# Calculated degree of spin polarisation near the Fermi level, Fermi velocity and net spin moment per atom for crystals that contain cobalt

The table below lists degree of spin polarisation near the Fermi level, Fermi velocity and net spin moment per atom for 11 crystals that contain cobalt. These are calculated values, obtained with r2SCAN+rVV10 using VASP. The atomic positions and cell shapes were taken from a prior PBE relaxation.

| crystal | degree of spin polarisation (%) | mean Fermi velocity (×10⁵ m/s) | net moment per atom (μB) |
|---|---|---|---|
| FeCoNi (Imm2) | 69.16 | 3.068 | 1.78 |
| Co2NiIr (R-3m) | 69.40 | 3.132 | 1.31 |
| CoNi2Cu (R3m) | 70.70 | 3.103 | 0.79 |
| Fe3Co (Fm-3m) | 36.23 | 5.486 | 2.44 |
| HfCoSi (half-Heusler) | 73.55 | 2.353 | 0.33 |
| CaCoO2 (P4/mmm) | 80.08 | 3.143 | 0.55 |
| Co2NiPd (Pmmm) | 69.28 | 3.311 | 1.25 |
| Co2NiRh (Pmm2) | 57.23 | 3.265 | 1.37 |
| CoNi2Pt (P2/m) | 60.08 | 3.373 | 0.96 |
| FeCo2Ni (R-3m) | 75.05 | 2.814 | 1.78 |
| CoAg2Sb (Heusler) | 12.20 | 5.473 | 0.51 |

- The Fermi velocity is highest for Fe3Co, with 5.486 ×10⁵ m/s, and lowest for HfCoSi, with 2.353 ×10⁵ m/s.
- If you compare degrees of spin polarisation near the Fermi level and Fermi velocities, the crystals with the higher degrees of spin polarisation near the Fermi level mostly have the lower Fermi velocities.
- The trend does not hold everywhere. CaCoO2 has a higher degree of spin polarisation near the Fermi level than FeCoNi (80.08 % vs. 69.16 %), and still its Fermi velocity (3.143 ×10⁵ m/s) is higher than that of FeCoNi (3.068 ×10⁵ m/s).
- Averaged over the 7 entries that contain nickel, the Fermi velocity is 3.152 ×10⁵ m/s, compared with 4.114 ×10⁵ m/s for the remaining ones.